**Calculated formation energy and Debye temperature of crystals of space group Pm that contain phosphorus**

The following table gives the formation energy and Debye temperature of 6 crystals of space group Pm that contain phosphorus. Every value in it was calculated with r2SCAN in the unnamed plane-wave code.

\begin{tabular}{lrr}
\hline
crystal & formation energy (eV/atom) & elastic Debye temperature (K) \\
\hline
Li6AsPO8 & -2.3375 & 596.9 \\
Al4As3P & -0.6500 & 430.4 \\
Al4SbAsP2 & -0.5334 & 423.9 \\
Al2In2As3P & -0.5021 & 327.9 \\
In4As3P & -0.3748 & 258.7 \\
Ga4SbAsP2 & -0.3661 & 360.9 \\
\hline
\end{tabular}

Of the crystals in the table, Ga4SbAsP2 has the highest formation energy (-0.3661 eV/atom) and Li6AsPO8 the lowest (-2.3375 eV/atom). Where the Debye temperature is higher, the formation energy is mostly lower. I would point to Ga4SbAsP2 and Al2In2As3P as a case that goes against this. Although Ga4SbAsP2 has the higher Debye temperature (360.9 K, compared with 327.9 K), its formation energy (-0.3661 eV/atom) is higher than that of Al2In2As3P (-0.5021 eV/atom).